**Crystals that contain phosphorus: band gap and volume per atom**

Listed below are 8 crystals that contain phosphorus with their band gap and volume per atom, all calculated in VASP 6.6.1 with OFR2. The calculations do not establish that each of these crystals can be made, and some exist only on paper.

| crystal | band gap (eV) | volume per atom (Å³) |
|---|---|---|
| ScCdPS (R3m) | 1.98 | 25.17 |
| TaP (I4_1md) | 0.00 | 15.63 |
| CdSiP2 (I-42d) | 1.42 | 21.05 |
| Mo2AsP (Pmm2) | 0.00 | 15.19 |
| AlCdPS (R3m) | 2.00 | 22.23 |
| InCdPS (R3m) | 0.84 | 25.24 |
| Al3InP4 (Amm2) | 1.46 | 21.54 |
| MoP (WC type) | 0.00 | 14.33 |

The largest volume per atom is found for InCdPS and the smallest for MoP, with 25.24 Å³ and 14.33 Å³. A larger volume per atom mostly goes with a larger band gap. InCdPS runs against this: its volume per atom is larger than that of AlCdPS (25.24 Å³ against 22.23 Å³), yet its band gap is smaller (0.84 eV against 2.00 eV). Crystals that contain cadmium, 4 in number, average 23.42 Å³ in volume per atom. The remaining ones average 16.67 Å³.